**Calculated minimum direct gaps of crystals of four elements**

I've put the minimum direct gaps of 14 crystals of four elements into the table below. The figures come from PBE0 calculations run in the unnamed code. These calculations start from structures relaxed earlier with r2SCAN. The mean atomic mass follows from the formula alone and needs no calculation of this kind.

| crystal | mean atomic mass (u) | minimum direct gap (eV) |
|---|---|---|
| MgCdHg3S5 (Imm2) | 90 | 1.98 |
| In2Ag2SeS3 (C2) | 78 | 1.98 |
| La2Ag2Si3O10 (I4/mmm) | 43 | 3.90 |
| Ba3HfTi2O9 (Cmmm) | 55 | 4.42 |
| Ba3ZrTi2O9 (Amm2) | 50 | 4.52 |
| NbIn2SbO8 (Cm) | 48 | 4.62 |
| Li2MgZrO4 (I-4m2) | 24 | 5.69 |
| BaSrZr2O6 (Cmmm) | 50 | 5.72 |
| K2La2Si3O10 (I4/mmm) | 35 | 5.83 |
| BaSrZr2O6 (Pmm2) | 50 | 5.87 |
| Sc2NbSbO8 (Cm) | 36 | 6.07 |
| Sc2TaNbO8 (I-4) | 41 | 6.11 |
| Li4GeCO6 (C2) | 17 | 7.16 |
| CaMgSi2O6 (C2/c) | 22 | 7.76 |

In most cases a larger minimum direct gap goes with a lower mean atomic mass, although there are exceptions. There are exceptions, such as BaSrZr2O6 (Cmmm) compared with La2Ag2Si3O10. The minimum direct gap is larger for BaSrZr2O6 (Cmmm), at 5.72 eV rather than 3.90 eV, and yet the mean atomic mass is higher, at 50 u rather than 43 u. BaSrZr2O6 (Pmm2) is another exception: its minimum direct gap is larger than that of Li2MgZrO4 (5.87 eV against 5.69 eV), yet its mean atomic mass is higher (50 u against 24 u).